For 18 crystals that contain aluminium, the formation energies were calculated with PBEsol in Quantum ESPRESSO 7.5 and are given in the table. The formula alone determines the mean atomic mass given in the table.

```
crystal             mean atomic mass (u)  formation energy (eV/atom)
Hf5Al2C3 (R-3m)                    98.24                      -0.812
AlNi2AuSb2 (R3m)                   97.48                      -0.236
AlGa3Sb4 (Cm)                      90.40                      -0.120
Al2In5Sb2As5 (R3m)                 89.01                      -0.180
TaAlSe4 (I4_1md)                   87.30                      -0.578
AlGa3Sb2As2 (Pmm2)                 78.69                      -0.197
AlGa7Sb3As5 (Pm)                   78.43                      -0.229
Zr3Al (P6_3/mmc)                   75.16                      -0.303
AlGa4Sb3P2 (R3m)                   73.31                      -0.157
Al2SbAs (Pmn2_1)                   62.66                      -0.260
Cs2AlInCl6 (Fm-3m)                 62.03                      -1.672
AlGa3InAsP4 (Cm)                   54.98                      -0.370
YMgAl (P-62m)                      46.73                      -0.181
YAlInN3 (P3m1)                     45.45                      -0.872
Al2CoNi (Pmc2_1)                   42.90                      -0.451
Al8Ge5B (R-3m)                     42.13                       0.214
Sc4AlGa2InN8 (Cm)                  35.82                      -1.198
Al5Ni (P4/mmm)                     32.27                      -0.210
```

No clear link between mean atomic mass and formation energy appears here. The mean formation energy is -0.858 eV/atom among the 5 crystals that contain indium and -0.271 eV/atom among the rest.